Effective hole mass, formation energy and minimum direct gap across a set of crystals of three elements

Here we look at 10 crystals of three elements. For each one, the effective hole mass, formation energy and minimum direct gap were computed with PBEsol, using VASP, and the results are collected in the table.

```
crystal,structure,hole mass (mₑ),formation energy (eV/atom),minimum direct gap (eV)
CsSnF3,R3c,1.13,-2.510,3.443
MgZnO2,P6_3mc,0.74,-2.093,1.624
Sn2OF2,P4_2/nmc,1.31,-1.873,2.182
GaBiO3,R-3c,0.93,-1.569,2.525
CeTeO,half-Heusler,1.22,-1.185,0.814
Sr5As3H,P6_3/mcm,0.20,-1.079,0.591
Li4MgP2,R-3m,0.78,-0.550,0.777
Al7As3P4,Cm,0.30,-0.509,1.601
TaNbSe5,Pmm2,1.22,-0.381,0.681
In5B3N8,Cmm2,0.19,-0.029,0.407
```

Of all the crystals listed, In5B3N8 has the highest formation energy and CsSnF3 the lowest formation energy, with -0.029 eV/atom and -2.510 eV/atom. In this table, formation energy and minimum direct gap tend to pull against each other, with a higher formation energy in most cases pairing with a smaller minimum direct gap. Not every pair follows this rule. GaBiO3 has a higher formation energy than MgZnO2 (-1.569 eV/atom against -2.093 eV/atom), yet its minimum direct gap is larger: 2.525 eV against 1.624 eV. Splitting the table helps here. Crystals that contain oxygen, 4 in all, average -1.680 eV/atom in formation energy, and the rest average -0.843 eV/atom.